Crystals that contain selenium: mean nearest-neighbour distance, bulk modulus, Debye temperature and Young's modulus

Data: mean nearest-neighbour distance, bulk modulus, Debye temperature and Young's modulus of 15 crystals that contain selenium, each value calculated in the unnamed code with PBEsol.

| crystal | structure | mean nearest-neighbour distance (Å) | bulk modulus (GPa) | elastic Debye temperature (K) | Young's modulus (GPa) |
|---|---|---|---|---|---|
| AlTlCu2SeS3 | P1 | 2.3210 | 73.14 | 270 | 71 |
| In3Ag3TeSe5 | Cm | 2.7433 | 68.29 | 211 | 62 |
| Zn5TeSe2S2 | Imm2 | 2.4091 | 66.26 | 285 | 77 |
| Zn3Al3SbAs2Se3 | Cm | 2.4489 | 63.33 | 305 | 82 |
| LaNbSe4 | C2/c | 2.5919 | 60.89 | 216 | 58 |
| Zn4CdTeSe4 | Imm2 | 2.4868 | 58.91 | 238 | 63 |
| ZnHgSe2 | Pna2_1 | 2.4915 | 57.30 | 192 | 53 |
| MgAg2SiSe4 | I-42m | 2.4101 | 56.63 | 200 | 41 |
| Zn2Cd3Hg3Se8 | Cmm2 | 2.5261 | 54.58 | 180 | 46 |
| In2Ag2Te3Se | Fmm2 | 2.6632 | 46.76 | 162 | 38 |
| CaMgSe2 | C2/m | 2.6741 | 44.36 | 214 | 34 |
| Sn4Se5S3 | Cm | 2.6346 | 37.00 | 236 | 58 |
| GeSn2Te3Se | Cm | 2.8279 | 35.23 | 166 | 39 |
| NaLiGa2Se4 | C222_1 | 2.4624 | 25.76 | 167 | 23 |
| NaH3SeO5 | Cc | 1.3841 | 24.83 | 308 | 30 |

The Young's modulus ranges from 23 GPa for NaLiGa2Se4 to 82 GPa for Zn3Al3SbAs2Se3. A higher bulk modulus generally goes with a higher Young's modulus. An exception: MgAg2SiSe4, with a higher bulk modulus than Sn4Se5S3 (56.63 GPa against 37.00 GPa), has a Young's modulus of 41 GPa, which is lower than the 58 GPa of Sn4Se5S3. The same deviation also occurs for AlTlCu2SeS3 and Zn3Al3SbAs2Se3. With 73.14 GPa, AlTlCu2SeS3 has the higher bulk modulus of the two (Zn3Al3SbAs2Se3: 63.33 GPa), yet its Young's modulus of 71 GPa is lower than the 82 GPa of Zn3Al3SbAs2Se3.

It should be kept in mind that these calculations do not decide whether all of the crystals can be made, and that some exist only on paper.